Crystals of three elements compared by Young's modulus, mean nearest-neighbour distance and longitudinal speed of sound

For each of 8 crystals of three elements the table gives Young's modulus, mean nearest-neighbour distance and longitudinal speed of sound from MACE-MPA-0 calculations run in MACE.

```
crystal            Young's modulus (GPa)  mean nearest-neighbour distance (Å)  longitudinal speed of sound (km/s)
MgCu7O8 (Pm)                        46.9                                 1.96                                 5.1
Na4ClF3 (Pm-3m)                     47.8                                 2.55                                 5.1
Co3NiGe2 (Pm)                      195.6                                 2.38                                 5.7
BaMg2P2 (P-3m1)                     96.2                                 2.76                                 5.8
Co21Ni2B6 (Fm-3m)                  254.7                                 2.11                                 6.6
Fe3NiB2 (Fmm2)                     322.5                                 2.15                                 7.2
YAl3O6 (C2/m)                      192.6                                 1.85                                 7.9
Al5InN6 (P31m)                     250.6                                 1.92                                 8.7
```

With almost equal Young's moduli, 195.6 GPa for Co3NiGe2 and 192.6 GPa for YAl3O6, the two crystals still differ clearly in longitudinal speed of sound: 5.7 km/s against 7.9 km/s. A higher Young's modulus generally goes with a higher longitudinal speed of sound here, though not in every case. An exception: Co21Ni2B6 has a higher Young's modulus than YAl3O6 (254.7 GPa against 192.6 GPa), yet its longitudinal speed of sound is lower (6.6 km/s against 7.9 km/s). Fe3NiB2 is another exception: its Young's modulus is higher than that of Al5InN6 (322.5 GPa against 250.6 GPa), yet its longitudinal speed of sound, 7.2 km/s, is lower than the 8.7 km/s of Al5InN6.